# Results for crystals of space group P3m1 that contain lead: band gap, density and lattice parameter a

Using VASP 6.6.1 with optB86b-vdW, we computed the band gap, density and lattice parameter a of 10 crystals of space group P3m1 that contain lead. The table gives the values.

```json
[
  {"crystal": "MgPbS2", "band gap (eV)": 1.125, "density (g/cm³)": 4.38, "a (Å)": 4.0839},
  {"crystal": "ZnPbS2", "band gap (eV)": 0.702, "density (g/cm³)": 5.37, "a (Å)": 3.9070},
  {"crystal": "Ge7Pb", "band gap (eV)": 0.000, "density (g/cm³)": 5.71, "a (Å)": 4.1633},
  {"crystal": "ZnPbSe2", "band gap (eV)": 0.536, "density (g/cm³)": 6.01, "a (Å)": 4.0857},
  {"crystal": "MgPb5Te3Se3", "band gap (eV)": 0.680, "density (g/cm³)": 6.01, "a (Å)": 4.3528},
  {"crystal": "ZnPbTe2", "band gap (eV)": 0.404, "density (g/cm³)": 6.03, "a (Å)": 4.3666},
  {"crystal": "Ge2SnPb2C", "band gap (eV)": 0.000, "density (g/cm³)": 7.53, "a (Å)": 3.6298},
  {"crystal": "GeSnPb3C3", "band gap (eV)": 0.000, "density (g/cm³)": 8.15, "a (Å)": 3.9082},
  {"crystal": "Ge2SnPb5C4", "band gap (eV)": 0.000, "density (g/cm³)": 8.38, "a (Å)": 3.6873},
  {"crystal": "GePb2C", "band gap (eV)": 0.000, "density (g/cm³)": 8.49, "a (Å)": 3.6377}
]
```

On the whole, the band gap tended to be smaller where the density was higher. The trend did not hold for ZnPbTe2 and Ge7Pb: ZnPbTe2 had the higher density (6.03 g/cm³, against 5.71 g/cm³ for Ge7Pb), but its band gap, 0.404 eV, was larger than that of Ge7Pb, 0.000 eV.